This page collects calculated values of elastic constant C12, minimum optical phonon frequency, density and Poisson's ratio for 11 crystals that contain gallium. All calculations were carried out in MACE with MACE-MPA-0.

```
crystal    structure  C12 (GPa)  min. optical phonon at Γ (cm⁻¹)  density (g/cm³)  Poisson's ratio
AlGa2PN2        P3m1       65.5                               58              4.5             0.27
Ga5As4P          R3m       45.0                               45              4.9             0.28
NaSrGa6       P4/mmm       21.7                              -62              5.1             0.28
Al3GaPN3        P3m1       89.8                               89              3.6             0.29
AlGaIn2O6      P-6m2      135.4                               86              6.0             0.30
Ga3AsPN         P3m1       57.1                               62              4.9             0.31
GaIn5As5P       P3m1       39.2                               28              5.1             0.32
Ga4CdCuO8      F-43m      126.8                              113              6.1             0.35
TiGaNiCu        P4mm      120.6                              121              7.4             0.38
GaFe2Pt        F-43m      180.2                              144             11.5             0.38
GaAuS2          P3m1       45.5                               24              6.1             0.41
```

In general, the minimum optical phonon frequency rises with the elastic constant C12, though not in every case. A case that does not fit is the comparison of AlGaIn2O6 (elastic constant C12 135.4 GPa, minimum optical phonon frequency 86 cm⁻¹) with TiGaNiCu (elastic constant C12 120.6 GPa, minimum optical phonon frequency 121 cm⁻¹), where the higher elastic constant C12 is accompanied by a lower minimum optical phonon frequency. For the 3 entries that contain arsenic, the elastic constant C12 averages 47.1 GPa. The corresponding mean for the other entries is 98.2 GPa. In the table of phonon frequencies, negative values denote imaginary frequencies. Where these appear, the structure is not stable in the form given.